**Bulk modulus, formation energy, volume per atom and shear modulus for a set of crystals that contain zinc**

Listed are 12 crystals that contain zinc and their bulk modulus, formation energy, volume per atom and shear modulus. The calculations used PBE and were carried out in SIESTA.

```
crystal	structure	bulk modulus (GPa)	formation energy (eV/atom)	volume per atom (Å³)	shear modulus (GPa)
La2ZnAu	P4/mmm	57.3	-0.4787	26.50	22.18
ZnCd2	I4/mmm	60.6	0.0807	19.94	6.56
NaZn2CuH6	Fm-3m	61.6	0.2769	9.34	6.77
MgZnAl4Se8	F-43m	62.1	-0.9169	22.74	29.20
LuMgZn2	Heusler	79.6	-0.3613	18.69	48.64
Zn2Pt	antifluorite	116.6	-0.2482	17.69	17.51
MgZn2CdO4	P3m1	120.2	-1.6573	13.46	33.92
ZnAu3	Cu3Au type	133.2	-0.1414	17.29	21.93
Mg3ZnO4	Cmmm	155.7	-2.4126	9.87	108.71
ZnCdO2	P4/mmm	156.1	-1.1789	12.07	60.83
Zn3Mo	Cu3Au type	157.2	-0.0781	14.15	91.63
Mg3ZnO4	Pm-3m	162.3	-2.4445	9.90	114.71
```

Among these crystals, NaZn2CuH6 has the highest formation energy (0.2769 eV/atom) and Mg3ZnO4 (Pm-3m) the lowest formation energy (-2.4445 eV/atom). There is a broad trend in the table. A higher shear modulus tends to go with a lower formation energy, though not in every case. Zn3Mo and La2ZnAu go against this. Although Zn3Mo has the higher shear modulus of the two (91.63 GPa and 22.18 GPa), its formation energy of -0.0781 eV/atom is higher than the -0.4787 eV/atom of La2ZnAu. LuMgZn2 and MgZnAl4Se8 also go against the tendency. LuMgZn2 has the higher shear modulus (48.64 GPa against 29.20 GPa), yet its formation energy is higher than that of MgZnAl4Se8: -0.3613 eV/atom against -0.9169 eV/atom. The mean formation energy is -1.9233 eV/atom for the 4 crystals that contain oxygen and -0.2334 eV/atom for all others.

Volumes calculated with PBE tend to be slightly larger than measured ones. Densities therefore come out slightly too low.